### Computed minimum direct gaps across crystals of space group R3m

For 8 crystals of space group R3m, we calculated the minimum direct gaps with G0W0@PBE as implemented in VASP. The crystal structures had been relaxed beforehand with a different method, PBE. Unlike the other columns, the mean atomic mass was not calculated but taken from the formula.

| crystal | minimum direct gap (eV) | mean atomic mass (u) |
|---|---|---|
| Zr2Fe2AsI | 0.2 | 82.66 |
| SrMgTeSe | 2.8 | 79.62 |
| Zr2Co2SbP | 1.4 | 75.51 |
| Ga4As3P | 1.3 | 66.83 |
| PbTiO3 | 4.2 | 60.61 |
| MgHfO3 | 4.0 | 50.16 |
| NaLiBrCl | 7.0 | 36.32 |
| KNbO3 | 4.8 | 36.00 |

Of all crystals listed, NaLiBrCl has the largest minimum direct gap (7.0 eV), while Zr2Fe2AsI has the smallest minimum direct gap (0.2 eV). A larger minimum direct gap generally goes with a lower mean atomic mass, although not in every case. SrMgTeSe and Ga4As3P run against this tendency. SrMgTeSe has the larger minimum direct gap of the two (2.8 eV against 1.3 eV), yet its mean atomic mass is higher (79.62 u against 66.83 u).